### Computed maximum gap near the Fermi level and maximum shift of a host atom of selected point defects in crystals that contain sulfur

Calculated values of maximum gap near the Fermi level and maximum shift of a host atom are given below for 7 point defects in crystals that contain sulfur. All were obtained with r2SCAN+rVV10 in the unnamed code.

| crystal | crystal structure | defect | max. gap near the Fermi level (eV) | max. shift of a host atom (Å) |
|---|---|---|---|---|
| Zn2SeS | P3m1 | S vacancy (site 1 of 2), cell of 31 atoms | 1.862 | 0.71 |
| HfSn2SeS5 | P3m1 | S-on-Se antisite, cell of 36 atoms | 1.221 | 0.03 |
| Rb4Ni3Pd3S8 | C2 | Ni-on-Pd antisite (site 3 of 3), cell of 36 atoms | 1.124 | 0.14 |
| MoS2 | P6_3/mmc | Li interstitial, cell of 25 atoms | 0.917 | 0.94 |
| SnS2 | CdI2 type | S vacancy, +1.6% biaxial strain in the (0001) plane, cell of 26 atoms | 0.812 | 0.66 |
| Ge4TeSe2S | Pm | Se vacancy (site 2 of 2), cell of 31 atoms | 0.438 | 0.54 |
| ZnHgSeS | P3m1 | S-on-Se antisite (next to 4 Zn), cell of 32 atoms | 0.230 | 0.08 |

No consistent tendency linking the maximum gap near the Fermi level to the maximum shift of a host atom is observed in the table. The maximum gap near the Fermi level is largest for the S vacancy in Zn2SeS, with 1.862 eV, and smallest for the S-on-Se antisite in ZnHgSeS, with 0.230 eV.